# Calculated minimum optical phonon frequency, mean nearest-neighbour distance, bulk modulus and density of crystals of four elements

Calculations with MACE-MPA-0+D3(BJ) in MACE 0.3.16 were carried out for 10 crystals of four elements, and the resulting minimum optical phonon frequency, mean nearest-neighbour distance, bulk modulus and density are collected below.

| crystal | structure | min. optical phonon at Γ (cm⁻¹) | mean nearest-neighbour distance (Å) | bulk modulus (GPa) | density (g/cm³) |
|---|---|---|---|---|---|
| MgZnGe2O6 | R3 | 135.2 | 1.9092 | 171.8 | 5.5 |
| Y2MgZrO6 | P2_1/c | 93.7 | 2.1086 | 165.1 | 5.2 |
| Ba2ZrPbO6 | Fm-3m | -112.8 | 2.2906 | 135.4 | 7.1 |
| Ca2ScBiO6 | R-3 | -32.6 | 2.1463 | 134.5 | 5.3 |
| ZnCdPbO4 | Pmma | 46.9 | 2.0767 | 121.8 | 7.7 |
| Al2InSbAs2 | Cm | 58.2 | 2.5057 | 66.0 | 4.6 |
| Na2ZnPbO4 | C222_1 | 40.1 | 2.0586 | 59.4 | 5.0 |
| BeCd2HgSe4 | Pmm2 | 17.7 | 2.4355 | 53.0 | 6.1 |
| InSbTe2Se | R3m | 43.8 | 2.9251 | 30.1 | 6.5 |
| GaTlSeS | P3m1 | 17.9 | 2.5367 | 29.5 | 6.1 |

The bulk modulus is highest for MgZnGe2O6, with 171.8 GPa, and lowest for GaTlSeS, with 29.5 GPa. The bulk modulus and the mean nearest-neighbour distance tend to move in opposite directions, a higher bulk modulus usually being accompanied by a smaller mean nearest-neighbour distance. The tendency does not hold for Ba2ZrPbO6 compared with Na2ZnPbO4. With bulk modulus values of 135.4 GPa and 59.4 GPa, their mean nearest-neighbour distances are 2.2906 Å and 2.0586 Å, so the mean nearest-neighbour distance of Ba2ZrPbO6 is larger. In the table of phonon frequencies, negative values are used to denote imaginary frequencies. Where these appear, the structure is not stable in this form.